Computed minimum direct gap, ionisation energy and surface energy for films that contain gallium

This table contains minimum direct gap, ionisation energy and surface energy of 9 films that contain gallium, computed at the LDA level with VASP 6.6.1.

| crystal | crystal structure | film | minimum direct gap (eV) | ionisation energy (eV) | surface energy (J/m²) |
|---|---|---|---|---|---|
| AlGaInN3(001) | P2_1 | 9.8 Å | 1.68 | 6.33 | 2.23 |
| Ga3AlN4(010) | Cm | 6.3 Å | 2.12 | 6.11 | 2.21 |
| Sc3Ga2N5(100) | C2/m | 7.0 Å | 0.98 | 5.02 | 1.82 |
| AlGa2P3(11-20) | P3m1 | 5.7 Å | 0.52 | 5.66 | 1.08 |
| Al2GaP3(11-20) | P3m1 | 3.8 Å | 2.14 | 6.03 | 0.86 |
| AlGa2In2As5(010) | Cm | 6.1 Å | 0.62 | 5.23 | 0.77 |
| AlGa4As5(010) | Cm | 4.0 Å | 1.67 | 5.48 | 0.68 |
| GaSb(11-20) | wurtzite | 12.8 Å | 0.93 | 4.80 | 0.58 |
| GaInSb2(100) | Pmn2_1 | 6.6 Å | 0.89 | 5.10 | 0.52 |

- Of the listed crystals, AlGaInN3(001) has the highest surface energy, at 2.23 J/m², and GaInSb2(100) the lowest, at 0.52 J/m².
- Where the ionisation energy is higher, the surface energy is usually higher too.
- One exception is given by AlGa4As5(010) and Sc3Ga2N5(100), with values of ionisation energy of 5.48 eV and 5.02 eV and values of surface energy of 0.68 J/m² and 1.82 J/m². Here the crystal with the higher ionisation energy, AlGa4As5(010), has the lower surface energy.
- Among the listed crystals, 3 contain nitrogen. Their mean surface energy is 2.09 J/m², compared with 0.75 J/m² for the rest.